Below are calculated values of the outward shift of the neighbours, defect formation energy and maximum shift of a host atom for 9 tin vacancies, obtained with PBEsol in VASP 6.6.1.

```
crystal   crystal structure                                                defect  mean outward shift of neighbours (Å)  defect formation energy (eV)  max. shift of a host atom (Å)
BaSn3              P6_3/mmc                          Sn vacancy, cell of 23 atoms                                 -0.04                          0.58                           0.13
Sn3TeSe2              P-3m1  Sn vacancy (next to 3 Se and 3 Te), cell of 23 atoms                                 -0.01                          0.92                           0.21
Pt2Sn3             P6_3/mmc            Sn vacancy (6-fold site), cell of 29 atoms                                  0.15                          1.21                           0.21
Mg2Sn          antifluorite                          Sn vacancy, cell of 23 atoms                                 -0.10                          1.56                           0.10
Ge7Sn                 I-42m                          Sn vacancy, cell of 31 atoms                                 -0.46                          2.34                           0.47
CdRh2Sn             Heusler                          Sn vacancy, cell of 31 atoms                                  0.09                          2.44                           0.12
Si3Sn                Pmn2_1                          Sn vacancy, cell of 31 atoms                                 -0.37                          2.99                           0.69
VSnO4                  Cmmm                          Sn vacancy, cell of 23 atoms                                  0.14                          3.27                           0.42
SnSeS                   R3m            Sn vacancy (site 2 of 2), cell of 23 atoms                                  0.00                          5.21                           0.16
```

At one end of the range sits the Sn vacancy in Pt2Sn3, whose outward shift of the neighbours is 0.15 Å, and at the other end sits the Sn vacancy in Ge7Sn, with -0.46 Å. Across this set, knowing the outward shift of the neighbours of a crystal says little about its maximum shift of a host atom.

Defect energies are given for neutral defects, with the pure elements as the source and sink of atoms.